Table of defect formation energy and maximum shift of a host atom for point defects in crystals that contain arsenic

For 8 point defects in crystals that contain arsenic, the defect formation energy and maximum shift of a host atom were computed with PBE+D3(BJ) using GPAW, and the results are given in the table.

```
crystal	crystal structure	defect	defect formation energy (eV)	max. shift of a host atom (Å)
AlGa2AsP2	P3m1	Al-on-Ga antisite (next to 3 As and 1 P), cell of 24 atoms	-0.3	0.02
AlGaInAs3	P3m1	Al-on-Ga antisite, cell of 24 atoms	-0.2	0.02
Al2AsP	P-4m2	P-on-As antisite, cell of 32 atoms	-0.4	0.06
As4P	Cm	P-on-As antisite (site 8 of 8), cell of 30 atoms	0.1	0.09
ZrTiAs2Br2	P2/m	As interstitial, cell of 25 atoms	0.5	0.35
As2Se3	C2/m	Se vacancy (site 3 of 3), cell of 29 atoms	1.3	0.36
As2S3	C2/m	As vacancy (6-fold site), cell of 29 atoms	2.3	0.38
TiAsCl	P3m1	As vacancy, +1% biaxial strain in the (0001) plane, cell of 26 atoms	2.1	0.40
```

Of the crystals listed, the As vacancy in As2S3 has the highest defect formation energy, at 2.3 eV, and the P-on-As antisite in Al2AsP has the lowest, at −0.4 eV. In most cases, a crystal with a higher defect formation energy than another also has the larger maximum shift of a host atom of the two. Against this tendency, the maximum shift of a host atom of the Al-on-Ga antisite in AlGaInAs3 is smaller than that of the P-on-As antisite in Al2AsP, 0.02 Å as opposed to 0.06 Å, even though the Al-on-Ga antisite in AlGaInAs3 has the higher defect formation energy of the two (−0.2 eV as opposed to −0.4 eV). The 3 crystals that contain aluminium have a mean defect formation energy of −0.3 eV, compared with 1.3 eV for the rest.

Only neutral defects are treated, and the energies assume exchange of atoms with the pure elements.